# Crystals that contain gallium, shear modulus, elastic constant C12, elastic constant C44 and density from calculation

Table contents: shear modulus, elastic constant C12, elastic constant C44 and density of 9 crystals that contain gallium, from r2SCAN+rVV10 calculations performed with VASP.

```
crystal             shear modulus (GPa)  C12 (GPa)  C44 (GPa)  density (g/cm³)
ScGa3 (Cu3Au type)                   46         51       42.0             6.31
GaN (zinc blende)                    98        154      135.4             6.12
ScGaN2 (R-3m)                       117        142       95.9             5.71
GaSb (zinc blende)                   31         39       38.8             5.58
AlGa2SbAs2 (P3m1)                    39         41       34.1             4.94
Y6AlGaC2 (Fm-3m)                     71         32       66.3             4.73
GaIn3P4 (P-43m)                      39         57       51.1             4.65
Ga3P2N (P3m1)                        59         66       53.7             4.62
Ga3AsP2 (P3m1)                       54         48       47.9             4.59
```

Among the listed crystals, shear modulus is highest for ScGaN2 (117 GPa) and lowest for GaSb (31 GPa). The data show a general trend of elastic constant C44 rising with shear modulus. ScGa3 deviates from this trend: its shear modulus (46 GPa) exceeds that of GaIn3P4 (39 GPa), yet its elastic constant C44 (42.0 GPa) is lower than that of GaIn3P4 (51.1 GPa). The 3 crystals that contain nitrogen have a mean shear modulus of 91 GPa, against 47 GPa for the remainder.